For 10 point defects in crystals that contain silicon, PBE calculations in GPAW yield the maximum gap near the Fermi level, maximum shift of a host atom and outward shift of the neighbours shown in the table.

```
crystal    crystal structure                                                                       defect  max. gap near the Fermi level (eV)  max. shift of a host atom (Å)  mean outward shift of neighbours (Å)
Si4Ge                   C2/m                            Ge-on-Si antisite (site 1 of 4), cell of 30 atoms                               0.699                           0.05                                  0.04
SiGe                    P3m1                  Ge-on-Si antisite (next to 1 Ge and 3 Si), cell of 24 atoms                               0.458                           0.05                                  0.04
Hf2SiSnO8              I-4m2                            Sn-on-Hf antisite (8-fold site), cell of 24 atoms                               2.504                           0.05                                  0.01
Si2GeN4                   Cc                                                 Ge vacancy, cell of 27 atoms                               2.471                           0.10                                  0.02
SiGeO4                    Cc                            Si-on-Ge antisite (site 1 of 2), cell of 24 atoms                               4.247                           0.22                                 -0.14
Si5SnC6                 P3m1                             C-on-Si antisite (site 1 of 5), cell of 36 atoms                               0.731                           0.23                                 -0.23
SiC                    I-4m2  Si-on-C antisite, −1.2% biaxial strain in the (001) plane, cell of 32 atoms                               0.356                           0.26                                  0.26
SiGe3S8                   C2                                    S vacancy (site 2 of 4), cell of 23 atoms                               1.497                           0.54                                 -0.38
Si5Ge                   P3m1                                  Si vacancy (site 3 of 10), cell of 47 atoms                               0.253                           0.67                                  0.41
SiGeS4                   I-4                                                 Si vacancy, cell of 29 atoms                               1.972                           0.93                                 -0.53
```

The outward shift of the neighbours and the maximum gap near the Fermi level mostly move in opposite directions across the table. One exception is the Sn-on-Hf antisite in Hf2SiSnO8 compared with the S vacancy in SiGe3S8. Its outward shift of the neighbours is larger (0.01 Å against -0.38 Å), while its maximum gap near the Fermi level is larger (2.504 eV against 1.497 eV). The Si vacancy in Si5Ge has the largest outward shift of the neighbours in the table, at 0.41 Å, and the Si vacancy in SiGeS4 the smallest, at -0.53 Å.